Calculations with BLYP in VASP 6.6.1 provide the formation energy and density of the 8 crystals of space group R-3m gathered in the table below.

<table>
<tr><th>crystal</th><th>formation energy (eV/atom)</th><th>density (g/cm³)</th></tr>
<tr><td>Al4Cu</td><td>-0.06</td><td>3.5</td></tr>
<tr><td>Al4Ni</td><td>-0.20</td><td>3.5</td></tr>
<tr><td>Al4C3</td><td>-0.40</td><td>2.9</td></tr>
<tr><td>Al2PN</td><td>-0.43</td><td>3.3</td></tr>
<tr><td>Nb2AlN</td><td>-0.58</td><td>6.4</td></tr>
<tr><td>Zr3Si3N8</td><td>-0.88</td><td>4.9</td></tr>
<tr><td>Hf2AlN</td><td>-1.00</td><td>10.1</td></tr>
<tr><td>Zr3Hf3N8</td><td>-1.67</td><td>7.8</td></tr>
</table>

The density broadly moves against the formation energy, so that crystals whose formation energy is higher tend to have a density that is lower. The tendency does not hold everywhere. Compared with Al4C3, Al4Cu has the higher formation energy (-0.06 eV/atom against -0.40 eV/atom) but a density that is higher, 3.5 g/cm³ against 2.9 g/cm³. The 5 crystals that contain nitrogen have a mean density of 6.5 g/cm³, whereas the others average 3.3 g/cm³. The densities range from 2.9 g/cm³ for Al4C3 up to 10.1 g/cm³ for Hf2AlN.